## Crystals that contain zirconium: calculated mean nearest-neighbour distance, density and formation energy

The values in the table were obtained from PBEsol calculations in VASP and cover the mean nearest-neighbour distance, density and formation energy of 9 crystals that contain zirconium.

```
crystal          structure  mean nearest-neighbour distance (Å)  density (g/cm³)  formation energy (eV/atom)
Zr3HfTi2N4              Cm                               2.1361            7.658                     -1.5086
ScZr2AuO6            I-42m                               2.1473            6.951                     -2.6684
NaScZr2O6           P4/mmm                               2.1726            4.366                     -2.9162
Zr2TiN3               P2/m                               2.1909            6.815                     -1.9085
ZrTa3C4               Pmmm                               2.2296           12.487                     -0.7538
ZrTi2TaSi4Ge4         C222                               2.5893            6.958                     -0.5454
ZrAs           zinc blende                               2.5949            5.128                     -0.3969
ZrVGe4                F222                               2.6409            7.471                     -0.3883
ZrAg5                F-43m                               2.8164            9.772                      0.0551
```

Of the crystals in the table, ZrAg5 had the largest mean nearest-neighbour distance, at 2.8164 Å, and Zr3HfTi2N4 the smallest mean nearest-neighbour distance, at 2.1361 Å. On the whole, the formation energy was higher where the mean nearest-neighbour distance was larger, although the tendency was not strict. NaScZr2O6 did not follow this tendency. Its mean nearest-neighbour distance was larger than that of Zr3HfTi2N4 (2.1726 Å against 2.1361 Å), yet its formation energy was lower, at -2.9162 eV/atom against -1.5086 eV/atom.